Crystals of space group P-6m2 and their calculated Young's modulus, elastic constant C44, Poisson's ratio and density

The table lists the Young's modulus, elastic constant C44, Poisson's ratio and density of 15 crystals of space group P-6m2, calculated with PET-MAD-S 1.6 in UPET.

| crystal | Young's modulus (GPa) | C44 (GPa) | Poisson's ratio | density (g/cm³) |
|---|---|---|---|---|
| K4PCl | 18.04 | 8.71 | 0.31 | 2.0 |
| LiScSeS | 46.85 | 25.17 | 0.36 | 3.1 |
| BaAlGe | 87.45 | 33.83 | 0.21 | 4.6 |
| MgCdSe2 | 41.03 | 23.66 | 0.37 | 4.7 |
| Zr6AlSiC4 | 245.47 | 109.48 | 0.23 | 5.8 |
| MgHgSe2 | 37.48 | 17.83 | 0.37 | 5.9 |
| V2SeS | 231.43 | 140.46 | 0.22 | 6.2 |
| Ti4AlBiC2 | 190.80 | 57.74 | 0.25 | 6.3 |
| Zr3HfNb4N8 | 426.18 | 160.64 | 0.21 | 8.6 |
| InPd2Sb | 50.46 | 58.72 | 0.42 | 9.2 |
| NbRuMoC | 273.98 | 64.30 | 0.32 | 9.4 |
| Ta4NbP5 | 273.12 | 163.41 | 0.22 | 10.2 |
| HfNbN2 | 433.49 | 166.02 | 0.20 | 11.2 |
| Ta2NbN3 | 523.02 | 209.76 | 0.18 | 12.8 |
| W2SiC | 374.57 | 194.55 | 0.28 | 13.5 |

For the majority of entries, a higher elastic constant C44 is accompanied by a higher Young's modulus. The tendency does not hold for V2SeS relative to NbRuMoC: with 140.46 GPa against 64.30 GPa, V2SeS has the higher elastic constant C44, but its Young's modulus of 231.43 GPa is lower than that of NbRuMoC, 273.98 GPa. Separating the 3 crystals that contain nitrogen from the others gives mean Young's modulus values of 460.90 GPa and 155.89 GPa, respectively. Among the entries, the highest Young's modulus belongs to Ta2NbN3, at 523.02 GPa, and the lowest to K4PCl, at 18.04 GPa.